## Values of band gaps across crystals of space group R3m that contain selenium

We ran rev-vdW-DF2 calculations in Quantum ESPRESSO on 9 crystals of space group R3m that contain selenium and collected their band gaps in the table below. No calculation is needed for the mean atomic mass: it follows from the chemical formula.

| crystal | mean atomic mass (u) | band gap (eV) |
|---|---|---|
| SnPb4Te4Se | 154 | 0.514 |
| BiSbTeSe2 | 123 | 0.368 |
| Sb2Te2Se | 116 | 0.234 |
| SnPbSe3 | 113 | 0.000 |
| Bi2SeO2 | 106 | 1.217 |
| BiSb3Se6 | 105 | 0.000 |
| GePbSe3 | 103 | 0.000 |
| SiPbSe3 | 94 | 0.000 |
| WMoSeS3 | 76 | 0.675 |

Split the table in two: the 4 crystals that contain lead average 0.129 eV in band gap, and the rest average 0.499 eV. We see no clear connection between the band gap and the mean atomic mass in these crystals.